### Calculated Young's modulus and bulk modulus of crystals that contain calcium

Calculations with rigid-ion Morse in LAMMPS were carried out for 10 crystals that contain calcium, and the resulting Young's modulus and bulk modulus are tabulated below. The mean atomic mass is included for reference. It is fixed by the formula and does not come from the calculations.

```
crystal              Young's modulus (GPa)  bulk modulus (GPa)  mean atomic mass (u)
CaZn2O3 (C2)                            60               116.2                 36.47
Sr3CaAl6O13 (R3m)                       61                79.5                 29.25
Ba3Sr2CaO6 (P-62m)                      82                66.9                 60.28
Ca6Ti2ZnCoO12 (R32)                    148               114.7                 29.66
CaMgFe4O8 (R3m)                        161               173.9                 29.70
Ca2ZnO3 (Immm)                         168               128.2                 32.26
CaSc2ZrO6 (R3)                         208               176.2                 31.72
BaCaTi2O6 (Fm-3m)                      241               168.4                 36.91
CaZrO3 (Imma)                          243               187.2                 35.86
CaZrAl2O6 (P4/mmm)                     276               214.5                 28.13
```

- Crystals with a higher bulk modulus are generally found to have a higher Young's modulus as well, although the trend is not followed in every case.
- An exception to this is found in CaZn2O3 and Ba3Sr2CaO6. The bulk modulus of CaZn2O3 is higher (116.2 GPa against 66.9 GPa), yet its Young's modulus is lower, at 60 GPa compared with 82 GPa.
- The Young's modulus ranges from 60 GPa for CaZn2O3 to 276 GPa for CaZrAl2O6.